The table lists the density of states near the Fermi level and net spin moment per atom of 7 films with (110) faces, calculated with PBEsol in FLEUR MaX-R8.1. All crystal structures had been relaxed with another method, PBE, before these runs.

```
crystal       crystal structure                     film  DOS within 0.2 eV of the Fermi level (states/eV per atom)  net moment per atom (μB)
Nb3Mn2(110)                   –  12 Å, Mn at the surface                                                      1.226                      1.39
MnGa(110)                P4/mmm                   13.4 Å                                                      0.630                      1.38
Fe(110)                     bcc                   16.0 Å                                                      1.059                      2.31
NiPt(110)                P4/mmm                   15.4 Å                                                      1.579                      0.56
Al2CoCu(110)             P4/mmm                   10.2 Å                                                      0.479                      0.10
MnNi(110)             CsCl type                    6.2 Å                                                      0.721                      2.21
Co(110)                     fcc                    5.0 Å                                                      1.232                      1.75
```

There is no clear link between net spin moment per atom and density of states near the Fermi level here. Nb3Mn2(110) (1.39 μB) and MnGa(110) (1.38 μB) hardly differ in net spin moment per atom, but their density of states near the Fermi level is 1.226 states/eV per atom and 0.630 states/eV per atom. NiPt(110) tops the table in density of states near the Fermi level with 1.579 states/eV per atom, while Al2CoCu(110) is at the bottom with 0.479 states/eV per atom.